Below, the mean nearest-neighbour distance and density of states near the Fermi level of 8 crystals that contain molybdenum are shown. These values were obtained from PBEsol calculations in CP2K. Unlike the other columns, the mean atomic mass is taken from the formula. No calculation is needed for it.

```
crystal	mean atomic mass (u)	mean nearest-neighbour distance (Å)	DOS within 0.2 eV of the Fermi level (states/eV per atom)
ZrRu2MoN2 (P4mm)	70	2.07	0.80
TaMoSi2 (R-3m)	83	2.51	0.86
MoB2 (P6/mmm)	39	1.96	0.48
WMoSiC (P3m1)	80	2.28	0.35
Nb3Mo3C4 (P4mm)	61	2.10	0.47
TiMoC (P31m)	52	2.10	0.60
CoMo2 (fluorite)	84	2.46	1.28
HfMoSe4 (Cmmm)	98	2.54	0.76
```

The mean nearest-neighbour distance ranges from 1.96 Å for MoB2 to 2.54 Å for HfMoSe4. A tendency is seen between mean atomic mass and mean nearest-neighbour distance. Where the mean atomic mass is higher, the mean nearest-neighbour distance is mostly larger too. ZrRu2MoN2 is an exception. Its mean atomic mass is higher than that of TiMoC (70 u against 52 u). Yet its mean nearest-neighbour distance, 2.07 Å, is smaller than that of TiMoC, 2.10 Å.